### Crystals of four elements: density, formation energy and mean nearest-neighbour distance

For 7 crystals of four elements, density, formation energy and mean nearest-neighbour distance as calculated with PBE using VASP. Unlike the other columns, mean atomic mass follows directly from the formula.

| crystal | structure | density (g/cm³) | formation energy (eV/atom) | mean atomic mass (u) | mean nearest-neighbour distance (Å) |
|---|---|---|---|---|---|
| SrMgTi2O6 | I4mm | 3.74 | −2.96 | 30.4 | 1.94 |
| Y2ScAlO6 | R-3 | 4.93 | −3.39 | 34.6 | 2.01 |
| Ca2Zn2CdO5 | R3m | 4.32 | −1.83 | 40.3 | 2.09 |
| Si3Ge2SnC2 | Cmm2 | 4.64 | 0.37 | 46.5 | 2.10 |
| ZnCdSeS | Cm | 4.84 | −0.67 | 72.2 | 2.45 |
| Ga6Sb3As2P | P3m1 | 5.06 | −0.22 | 80.4 | 2.53 |
| Mg2Cd2HgSe5 | P3m1 | 5.00 | −0.78 | 86.9 | 2.64 |

Mean nearest-neighbour distance and mean atomic mass rank the crystals identically. Mean nearest-neighbour distance is largest for Mg2Cd2HgSe5 (2.64 Å) and smallest for SrMgTi2O6 (1.94 Å). PBE usually gives volumes slightly larger than measured, and so densities slightly too low.